# Calculated change in volume per atom and distance to the site's neighbours of point defects in crystals that contain phosphorus

Calculations with PET-MAD-S 1.6, carried out in UPET 0.3.1, provide the change in volume per atom and distance to the site's neighbours of the 11 point defects in crystals that contain phosphorus listed below.

| crystal | crystal structure | defect | change in volume (%) | mean distance to neighbours (Å) |
|---|---|---|---|---|
| GaIn2P3 | P3m1 | 8.33% Ge | 1.1 | 2.5475 |
| Li4Zn4AsP3 | P-43m | Ag-doped, cell of 24 atoms | 1.2 | 2.7296 |
| AlInP2 | P-4m2 | 10% Sn | 0.0 | 2.5197 |
| Nb2AsP | Cm | 5.56% Hf | 0.6 | 2.6278 |
| Al3InSbP3 | Pmm2 | Pb-doped, cell of 32 atoms | 1.0 | 2.6385 |
| Al2AsP | Pm | 8.33% C | -2.2 | 2.0132 |
| InP | zinc blende | Li-doped, cell of 32 atoms | -1.1 | 2.4489 |
| Al2PN | R3m | 12.5% Si | -0.8 | 1.8210 |
| MoP | P6_3/mmc | 25% S | 0.3 | 2.4765 |
| AlGa2SbP2 | P3m1 | Ge-doped, cell of 24 atoms | 1.0 | 2.4051 |
| Al5GaAsP5 | Cm | 20% S | -0.2 | 2.4165 |

The change in volume per atom ranges from -2.2 % for Al2AsP with 8.33% C to 1.2 % for Ag-doped Li4Zn4AsP3. The data indicate that change in volume per atom and distance to the site's neighbours tend to increase together. A larger change in volume per atom is mostly accompanied by a larger distance to the site's neighbours. This does not hold for Ge-doped AlGa2SbP2 and AlInP2 with 10% Sn. The change in volume per atom is 1.0 % for Ge-doped AlGa2SbP2 and 0.0 % for AlInP2 with 10% Sn, whereas the distance to the site's neighbours is 2.4051 Å for Ge-doped AlGa2SbP2 and 2.5197 Å for AlInP2 with 10% Sn, so that the distance to the site's neighbours of Ge-doped AlGa2SbP2 is smaller.